**Computed values of mean nearest-neighbour distance and formation energy for crystals of space group Pnma that contain tin**

In the table that follows, 8 crystals of space group Pnma that contain tin are listed together with their mean nearest-neighbour distance and formation energy, as calculated with PET-OMat-S in UPET. It should be borne in mind that the mean atomic mass is determined by the chemical formula alone and was not calculated.

| crystal | mean nearest-neighbour distance (Å) | formation energy (eV/atom) | mean atomic mass (u) |
|---|---|---|---|
| CsSnI3 | 3.3153 | -1.09 | 126 |
| PbSnS3 | 2.6015 | -0.45 | 84 |
| Ca2Sn | 3.2193 | -0.65 | 66 |
| SrCaSn | 3.2988 | -0.68 | 82 |
| CsSnBr3 | 3.0925 | -1.37 | 98 |
| Ni3Sn2 | 2.5396 | -0.26 | 83 |
| SnS | 2.6509 | -0.46 | 75 |
| PdSn | 2.7074 | -0.52 | 113 |

Of all entries, the mean nearest-neighbour distance of CsSnI3 is the largest, with 3.3153 Å. The mean nearest-neighbour distance of Ni3Sn2 is the smallest, with 2.5396 Å. As a rule, though not without exceptions, the crystals with the higher formation energies are those with the smaller mean nearest-neighbour distances. Comparison of SrCaSn with CsSnBr3 shows a departure from this pattern. The formation energy of SrCaSn is higher (-0.68 eV/atom compared with -1.37 eV/atom), whereas its mean nearest-neighbour distance is larger (3.2988 Å compared with 3.0925 Å).